### Table of mean nearest-neighbour distance and minimum optical phonon frequency for crystals that contain arsenic

For 10 crystals that contain arsenic, the mean nearest-neighbour distance and minimum optical phonon frequency given below were calculated with LDA using VASP 6.6.1.

```
crystal    structure  mean nearest-neighbour distance (Å)  min. optical phonon at Γ (cm⁻¹)
InAgAsI          R3m                                2.584                             25.7
Mg2AsBr          R3m                                2.536                             45.4
Al2BiAs          R3m                                2.522                             47.0
GaInAs2          R3m                                2.477                             47.6
BeSnAs2          R3m                                2.359                             57.0
CaFe2AsP        I4mm                                2.353                            193.1
Ga4AsP3         Amm2                                2.347                             64.9
Al2InBAs4         Pm                                2.283                             57.9
SrAs2O6        P-31m                                1.912                            135.2
LaAsO4      I4_1/amd                                1.820                             74.1
```

A larger mean nearest-neighbour distance tends to go with a lower minimum optical phonon frequency, although not in every case. CaFe2AsP has a larger mean nearest-neighbour distance than Al2InBAs4 (2.353 Å against 2.283 Å), yet its minimum optical phonon frequency is higher, at 193.1 cm⁻¹ against 57.9 cm⁻¹.